# Crystals that contain caesium, with calculated band gap and density

Listed here are 10 crystals that contain caesium together with their band gap and density. The values were computed with PBEsol in VASP.

```
crystal    structure  band gap (eV)  density (g/cm³)
CsLiTa2O6       Pmm2            2.7              5.5
CsInTe3       P2_1/c            1.0              5.2
CsScBrCl2     P4/mmm            0.0              3.9
Cs3Rb5O4          Cm            0.5              3.8
CsNaGeBr6      F-43m            0.2              3.7
CsSeCN          Pnma            3.7              3.6
Cs2SbCl6    I4_1/amd            0.0              3.6
CsLiCl2       P4/nmm            5.2              3.2
CsLiMoO4          Cm            4.0              3.2
CsKCa2As2       Pmmm            0.0              3.0
```

In this table the band gap and the density show no clear relation. The highest density in the table is that of CsLiTa2O6, at 5.5 g/cm³, and the lowest is that of CsKCa2As2, at 3.0 g/cm³.